For 11 crystals that contain gallium I calculated the net spin moment per atom and density of states near the Fermi level with PBEsol, using VASP, and collected the results below.

| crystal | net moment per atom (μB) | DOS within 0.2 eV of the Fermi level (states/eV per atom) |
|---|---|---|
| Cr2GaAs (P2_1) | 0.275 | 0.946 |
| V6GaGe (Pm-3) | 0.157 | 1.624 |
| GaFe2Co3 (P4/mmm) | 1.591 | 0.525 |
| Mn3Ga2Fe3 (C2/m) | 1.258 | 0.927 |
| Ga2FeCo (P2_1) | 0.565 | 0.945 |
| TiMn2Ga5 (I4/mmm) | 0.591 | 0.427 |
| GaFe3C (Pm-3m) | 0.614 | 0.882 |
| GaCo (P6/mmm) | 0.326 | 1.151 |
| V3Ga (Pm-3n) | 0.045 | 1.854 |
| GaFeCo2 (Heusler) | 1.246 | 0.292 |
| ErScGaAu (F-43m) | 0.649 | 1.758 |

Of all the crystals here, GaFeCo2 has the lowest density of states near the Fermi level, 0.292 states/eV per atom, and V3Ga the highest, 1.854 states/eV per atom. On the whole, density of states near the Fermi level goes down as net spin moment per atom goes up: where the net spin moment per atom is larger, the density of states near the Fermi level tends to be lower. Compare Mn3Ga2Fe3 and TiMn2Ga5: Mn3Ga2Fe3 has a net spin moment per atom of 1.258 μB and TiMn2Ga5 one of 0.591 μB, so Mn3Ga2Fe3 has the larger net spin moment per atom. Its density of states near the Fermi level is higher, though: 0.927 states/eV per atom for Mn3Ga2Fe3, 0.427 states/eV per atom for TiMn2Ga5. ErScGaAu and Cr2GaAs are another exception: ErScGaAu has the larger net spin moment per atom (0.649 μB against 0.275 μB), yet its density of states near the Fermi level is higher (1.758 states/eV per atom against 0.946 states/eV per atom). Splitting the table: 5 crystals contain iron, and their mean density of states near the Fermi level is 0.714 states/eV per atom, against 1.293 states/eV per atom for the remaining ones. Mn3Ga2Fe3 and GaFeCo2 have nearly the same net spin moment per atom (1.258 μB and 1.246 μB) but clearly different values of density of states near the Fermi level: 0.927 states/eV per atom and 0.292 states/eV per atom.